In this example, VASP and r2SCAN were used to calculate the mean nearest-neighbour distance, formation energy and density for 9 crystals of space group C2/m, and the results are collected in the table below. Strictly speaking, the mean atomic mass is not a result of these calculations but a value that follows from the formula.

| crystal | mean nearest-neighbour distance (Å) | formation energy (eV/atom) | mean atomic mass (u) | density (g/cm³) |
|---|---|---|---|---|
| Zr2Ti3N5 | 2.1392 | −1.9311 | 39.6 | 6.2 |
| ZrAlW2C4 | 2.1642 | −0.2090 | 66.7 | 10.3 |
| Ta3NbN4 | 2.2057 | −1.2833 | 86.5 | 13.5 |
| Y3InN4 | 2.4103 | −1.4959 | 54.7 | 6.4 |
| Co2NiPtGe8 | 2.4304 | −0.1296 | 79.4 | 8.5 |
| SiGePb2 | 2.5533 | 0.2785 | 128.8 | 7.0 |
| TaPd5 | 2.7309 | −0.4000 | 118.8 | 13.0 |
| InAg | 2.8504 | 0.0094 | 111.3 | 8.8 |
| Sn4Te2SeS | 3.0045 | −0.3165 | 105.1 | 6.1 |

Among these crystals, SiGePb2 has the highest formation energy (0.2785 eV/atom). The lowest value, −1.9311 eV/atom, is found for Zr2Ti3N5. Next, compare mean atomic mass and formation energy. In this table, a higher mean atomic mass usually goes along with a higher formation energy. Exceptions do occur, such as TaPd5 compared with Co2NiPtGe8. With 118.8 u against 79.4 u, TaPd5 has the higher mean atomic mass, but its formation energy (−0.4000 eV/atom) is lower than that of Co2NiPtGe8 (−0.1296 eV/atom).